Shear modulus, minimum optical phonon frequency, elastic constant C13 and Poisson's ratio of crystals of two elements

Below, the table shows the shear modulus, minimum optical phonon frequency, elastic constant C13 and Poisson's ratio of 19 crystals of two elements, as we calculate them with MACE-MPA-0 in MACE 0.3.16.

```
crystal	structure	shear modulus (GPa)	min. optical phonon at Γ (cm⁻¹)	C13 (GPa)	Poisson's ratio
TaB2	P6/mmm	221.8	386.78	154.5	0.15
GaN	wurtzite	102.0	136.19	56.2	0.23
Co2Ir	CdI2 type	137.0	96.12	135.7	0.27
Co4Ir	I4/mmm	118.1	99.79	179.0	0.28
Ni2Ir7	P-31m	173.8	86.96	208.3	0.29
Ge9Pb	R3m	30.4	32.44	37.3	0.29
Ge4Sn	R3m	29.4	37.02	38.2	0.30
Mg2Co	P6_222	24.2	18.31	37.6	0.33
TiMo3	R-3m	85.0	177.13	199.5	0.35
Co7Si4	P-6m2	73.6	85.62	132.4	0.35
Ti5Cu3	P4/mmm	45.7	78.07	125.9	0.35
Ni2O3	R-3c	69.3	154.63	150.0	0.35
Zr7Co6	R-3m	40.8	42.02	103.0	0.36
Pd3Se2	R32	18.9	83.61	42.0	0.37
Ta2B	CdI2 type	75.2	103.90	213.5	0.37
PtSb	NiAs type	30.9	49.31	83.5	0.38
LiAl7	P-6m2	16.4	34.73	45.4	0.39
Ge3Sb4	P31c	6.5	20.26	20.2	0.39
Ru3Ge	P6_3/mmc	59.0	-65.06	212.3	0.40
```

At 221.8 GPa, the shear modulus of TaB2 is the highest shear modulus in the table. The lowest shear modulus belongs to Ge3Sb4, with 6.5 GPa. Most crystals follow one pattern here: the higher the elastic constant C13, the higher the shear modulus. Compared with Co2Ir, Ru3Ge goes against the trend. It has a higher elastic constant C13, 212.3 GPa instead of 135.7 GPa, and still its shear modulus of 59.0 GPa is lower than the 137.0 GPa of Co2Ir. The mean shear modulus is 143.0 GPa for the 3 crystals that contain iridium, compared with 58.1 GPa for the rest of the table. The elastic constant C13 is almost the same for Ni2Ir7 (208.3 GPa) and Ru3Ge (212.3 GPa). Their shear moduli, 173.8 GPa and 59.0 GPa, are clearly different.

We list imaginary phonon frequencies as negative numbers in the table. Whenever one appears, the structure is not stable in the form we give it.